## Crystals that contain gallium with their computed Debye temperature, shear modulus, volume per atom and longitudinal speed of sound

This entry collects 10 crystals that contain gallium. For each one, the Debye temperature, shear modulus, volume per atom and longitudinal speed of sound were calculated with MACE-MPA-0, and the runs were done in MACE.

```
crystal	structure	elastic Debye temperature (K)	shear modulus (GPa)	volume per atom (Å³)	longitudinal speed of sound (km/s)
AlGaIn6Te7S	Cm	147.89	11.1	32.974	2.5
Ga3InSbP3	R3m	308.36	33.3	24.400	4.9
ScGa11Ge6O30	P1	490.79	57.2	11.575	6.5
AlGa3In2Sb6	P31m	220.15	23.0	31.783	3.9
Ga2In5As7	R3m	224.60	21.9	28.109	4.0
Ga5SbP4	I-4	363.67	42.3	22.400	5.4
YAl2GaO6	Cm	402.94	32.4	11.615	6.5
Ga2CoNi	P4mm	360.55	53.8	12.206	5.2
YGaO3	cubic perovskite	580.13	93.2	11.337	7.2
AlGa2AsN2	P3m1	397.24	43.6	14.452	5.5
```

As a rough rule in this set, the larger the volume per atom, the lower the Debye temperature, with some pairs breaking the pattern. The trend does not hold for Ga5SbP4 compared with Ga2CoNi. Although Ga5SbP4 has the larger volume per atom, 22.400 Å³ against 12.206 Å³, its Debye temperature of 363.67 K is higher than the 360.55 K of Ga2CoNi. The largest volume per atom in the table belongs to AlGaIn6Te7S, at 32.974 Å³. At the other end, YGaO3 has the smallest volume per atom, at 11.337 Å³.